This entry collects 10 crystals that contain indium. For each one, the density, formation energy, effective hole mass and band gap were calculated with PBEsol, and the runs were done in VASP. Whether a crystal in this list can be made is a separate question that such calculations do not answer, and some exist only on paper.

```
crystal            density (g/cm³)  formation energy (eV/atom)  hole mass (mₑ)  band gap (eV)
Al3InAs2P2 (P3m1)            3.704                     -0.3920             0.3            0.8
MgGaInTe4 (I-4)              5.223                     -0.4359             0.2            1.2
GaInS3 (R-3)                 4.687                     -0.5627             0.6            0.5
Al2In2SeS3 (Pm)              4.295                     -0.6408             0.5            1.3
AlGaInN3 (P2_1)              5.739                     -0.7158             0.5            1.7
Al2GaInS6 (P-3m1)            3.647                     -0.7238             0.3            0.9
Cs2LiInCl4 (P4mm)            3.207                     -1.6438             2.9            2.9
La2In2N3F3 (Pm)              6.333                     -1.7382             2.6            1.4
InSi2SbO8 (I-4m2)            5.411                     -2.0669             2.4            1.2
YGa2InO6 (P-3m1)             6.112                     -2.3191             2.0            1.9
```

Of all entries, Cs2LiInCl4 has the largest effective hole mass (2.9 mₑ) and MgGaInTe4 has the smallest effective hole mass (0.2 mₑ). Looking down the table, you will see that a lower formation energy mostly comes with a larger effective hole mass, although not in every case. The trend does not hold for GaInS3 compared with Al2GaInS6. Although GaInS3 has the larger effective hole mass, 0.6 mₑ against 0.3 mₑ, its formation energy of -0.5627 eV/atom is higher than the -0.7238 eV/atom of Al2GaInS6. A mean effective hole mass of 0.4 mₑ is found for the 4 crystals that contain aluminium, against 1.8 mₑ for the remaining ones.